VASP calculations with TPSS supplied the maximum atomic spin moments of the 7 crystals that contain oxygen tabulated below. The geometries used here come from an earlier relaxation with PBE. Unlike the other columns, the mean atomic mass requires no calculation beyond the formula.

| crystal | mean atomic mass (u) | max. spin moment of an atom (μB) |
|---|---|---|
| NbFeO4 (I-4m2) | 35.46 | 4.05 |
| CrFe3O6 (R3) | 31.55 | 3.76 |
| NdRuO3 (cubic perovskite) | 58.66 | 3.07 |
| V2O3 (Pnma) | 29.98 | 1.66 |
| SrRuO3 (cubic perovskite) | 47.34 | 1.42 |
| LaFe2BiO6 (R3) | 55.56 | 1.28 |
| Ti3VO8 (Cm) | 26.88 | 0.91 |

The maximum atomic spin moment gives little guide to the mean atomic mass here. Split by whether they contain iron, the crystals give mean maximum atomic spin moments of 3.03 μB for the 3 that do and 1.76 μB for the others. The maximum atomic spin moment ranges from 0.91 μB for Ti3VO8 to 4.05 μB for NbFeO4.